The table below gives calculated volume per atom and band gap on the k-point mesh for 19 crystals of space group P321 that contain oxygen, obtained with PBE+U as implemented in VASP 6.6.1. Zero stands for any gap under 0.1 eV. Mean atomic masses are included for reference and are derived from the formulae, not from the calculations.

| crystal | volume per atom (Å³) | mean atomic mass (u) | gap on the k-point mesh (eV) |
|---|---|---|---|
| La3HfMn5O14 | 14.12 | 47.56 | 0.00 |
| La3Mn5SnO14 | 14.08 | 44.96 | 0.00 |
| Eu3Al2Ge4O14 | 13.21 | 44.54 | 0.37 |
| Mn2Si4Pb3O14 | 13.14 | 46.43 | 0.63 |
| La3Cr5PbO14 | 13.94 | 48.17 | 0.72 |
| Mn2Ge4Pb3O14 | 14.16 | 54.17 | 0.78 |
| V2Ge4Pb3O14 | 14.08 | 53.83 | 0.84 |
| La3TiCr5O14 | 13.41 | 41.24 | 1.39 |
| Sr3MnGe5O14 | 14.01 | 39.34 | 1.39 |
| La3HfNi5O14 | 13.42 | 48.38 | 1.43 |
| La3VGa5O14 | 13.36 | 45.23 | 1.50 |
| Lu3VAl5O14 | 11.22 | 40.64 | 1.62 |
| Mn3Al2Ge4O14 | 11.57 | 31.88 | 1.80 |
| Sr3CoGe5O14 | 13.77 | 39.52 | 1.88 |
| La3MnGa5O14 | 13.30 | 45.40 | 2.13 |
| ScCrWO6 | 11.49 | 41.87 | 2.15 |
| RbFeSe2O8 | 17.52 | 35.60 | 2.20 |
| CrTlS2O8 | 15.91 | 37.37 | 2.69 |
| La3HfFe5O14 | 13.88 | 47.76 | 2.94 |

Sorting by mean atomic mass does not bring the values of volume per atom into any recognisable order. Splitting the table, the 3 crystals that contain aluminium average 12.00 Å³ in volume per atom, and the remainder 13.97 Å³. Of the crystals listed, Lu3VAl5O14 has the smallest volume per atom (11.22 Å³) and RbFeSe2O8 the largest (17.52 Å³).